Calculated Poisson's ratio, minimum optical phonon frequency and Debye temperature of crystals of space group C2

For 8 crystals of space group C2, the Poisson's ratio, minimum optical phonon frequency and Debye temperature were calculated with MACE-MPA-0 using MACE. The results are collected in the following table.

```
crystal      Poisson's ratio  min. optical phonon at Γ (cm⁻¹)  elastic Debye temperature (K)
Ta2WSi4Ge2             0.245                              116                          511.5
Ta2NbSi4Ge2            0.248                              114                          523.6
Ti5NbC2N2              0.291                              175                          649.0
Ga2Cu2TeS3             0.315                               68                          279.4
LaYSi2O7               0.329                               70                          458.6
SrAg4PbO4              0.357                               34                          159.4
AuPtSn6Bi2             0.392                               31                          124.8
Zr6HfGeO16             0.402                               63                          360.9
```

Of the crystals in the table, Zr6HfGeO16 has the highest Poisson's ratio at 0.402, and Ta2WSi4Ge2 the lowest at 0.245. Across the table, the Poisson's ratio tends to decrease as the minimum optical phonon frequency increases, though not in every case. Not every pair follows the trend, however. Ti5NbC2N2 has a higher minimum optical phonon frequency than Ta2WSi4Ge2, with 175 cm⁻¹ compared with 116 cm⁻¹, but its Poisson's ratio of 0.291 is higher than the 0.245 of Ta2WSi4Ge2. The mean Poisson's ratio is 0.274 for the 3 crystals that contain silicon and 0.351 for all other crystals in the table.